# Calculated band gaps of crystals of space group Amm2 that contain arsenic

We report the band gaps of 21 crystals of space group Amm2 that contain arsenic, calculated at the PBE level with GPAW. Structural relaxation was carried out beforehand at the PBEsol level. The mean atomic mass requires no calculation, as it is fixed by the chemical formula.

\begin{tabular}{lrr}
\hline
crystal & band gap (eV) & mean atomic mass (u) \\
\hline
Al3Ga3As2N4 & 0.000 & 41 \\
Ta2AsP & 0.000 & 117 \\
Ni2AsP & 0.000 & 56 \\
Li4Cu4As3P & 0.000 & 45 \\
Sr2Au2BiAs & 0.000 & 142 \\
Ga2In6SbAs7 & 0.000 & 92 \\
ZnCd5BiAsP2 & 0.000 & 97 \\
Mg10AlAs & 0.000 & 29 \\
In4AsP3 & 0.360 & 78 \\
Al3BAs4 & 0.435 & 49 \\
Al2B2AsP3 & 0.471 & 30 \\
TaPb2AsO6 & 0.766 & 77 \\
Ga4As3P & 0.822 & 67 \\
GaAl3As4 & 1.169 & 56 \\
Al3InAs4 & 1.186 & 62 \\
Al2Ga2As3P & 1.225 & 56 \\
Al4As3P & 1.292 & 45 \\
Al2In2AsP3 & 1.294 & 56 \\
Al3GaAsP3 & 1.317 & 40 \\
AlGa3AsP3 & 1.355 & 50 \\
Ga4AsP3 & 1.386 & 56 \\
\hline
\end{tabular}

Within this set, the band gap shows no evident dependence on the mean atomic mass. The mean band gap is 0.886 eV for the 11 crystals that contain aluminium and 0.333 eV for all others.